### Calculated minimum direct gap and ionisation energy of films that contain magnesium

Using VASP 6.6.1 and rSCAN, we obtained the minimum direct gap and ionisation energy of 7 films that contain magnesium, listed in the table that follows. The crystal structures had been relaxed with PBE before these calculations.

| crystal | crystal structure | film | minimum direct gap (eV) | ionisation energy (eV) |
|---|---|---|---|---|
| Mg5Se2S3(11-20) | R3m | 8.2 Å | 3.534 | 6.647 |
| MgTe(110) | zinc blende | 16.1 Å | 2.963 | 6.163 |
| MgO(10-10) | P6_3/mmc | 9.1 Å | 3.574 | 5.611 |
| MgHg2Te2Se(100) | I-4m2 | 6.9 Å | 1.034 | 5.469 |
| MgZnO2(11-20) | R-3m | 9.1 Å | 1.543 | 5.130 |
| Mg2GeSe3(11-20) | P-3m1 | 7.9 Å | 1.494 | 5.118 |
| SrMg2N2(11-20) | P-3m1 | 5.5 Å | 0.446 | 3.440 |

- On the whole, the ionisation energy rises with the minimum direct gap.
- One exception is given by MgO(10-10) and Mg5Se2S3(11-20): the minimum direct gap is larger for MgO(10-10) (3.574 eV) than for Mg5Se2S3(11-20) (3.534 eV), while the ionisation energy is lower for MgO(10-10) (5.611 eV) than for Mg5Se2S3(11-20) (6.647 eV).
- Of all the entries, Mg5Se2S3(11-20) reaches the highest ionisation energy (6.647 eV), while SrMg2N2(11-20) has the lowest ionisation energy (3.440 eV).